For 8 crystals that contain phosphorus, the volume per atom and band gap were calculated with SCAN. The calculations were run in VASP 6.6.1, and the results are collected in the table. No calculation is needed for the mean atomic mass, which is given by the formula.

```
crystal           volume per atom (Å³)  band gap (eV)  mean atomic mass (u)
MgSiP2 (I-42d)                   20.69          1.624                 28.58
Ca2MgPN (P4/mmm)                 18.59          0.000                 29.89
ScP2 (P6/mmm)                    16.79          0.000                 35.63
Ca3PCl3 (Pm-3m)                  26.01          2.178                 36.79
Mg2PBr (P3m1)                    22.77          2.509                 39.87
Zr3P4 (I-43d)                    17.44          0.000                 56.80
Al3Ga4As6P (R3m)                 22.40          1.097                 60.02
CdGeP2 (I-42d)                   22.40          1.145                 61.75
```

When the crystals are compared by volume per atom, those with the larger values are mostly found to have a larger band gap too. This does not hold for every pair. Al3Ga4As6P has a larger volume per atom than MgSiP2 (22.40 Å³ against 20.69 Å³), but a smaller band gap (1.097 eV against 1.624 eV).